The table lists maximum atomic spin moment and volume per atom for 7 crystals that contain nitrogen, calculated with PBEsol in the unnamed code.

| crystal | structure | max. spin moment of an atom (μB) | volume per atom (Å³) |
|---|---|---|---|
| TiCrN2 | P4/nmm | 1.93 | 8.9 |
| NbCrN2 | P4/mmm | 2.06 | 9.7 |
| MnSiN2 | Pna2_1 | 3.47 | 10.4 |
| ZrTi5CrN7 | I4mm | 1.89 | 9.6 |
| Zr4VCr2N7 | C2/m | 2.24 | 10.6 |
| HfTi2Cr2N5 | R3m | 2.05 | 9.4 |
| NbCrN2 | Imma | 2.04 | 9.6 |

No crystal in the table exceeds MnSiN2 in maximum atomic spin moment (3.47 μB), and none falls below ZrTi5CrN7 (1.89 μB). On the whole, the maximum atomic spin moment is larger for crystals whose volume per atom is larger. The tendency fails for ZrTi5CrN7 compared with HfTi2Cr2N5. Its volume per atom is larger (9.6 Å³ against 9.4 Å³), but its maximum atomic spin moment is smaller (1.89 μB against 2.05 μB). The 3 crystals that contain titanium have a mean maximum atomic spin moment of 1.96 μB, the others one of 2.45 μB.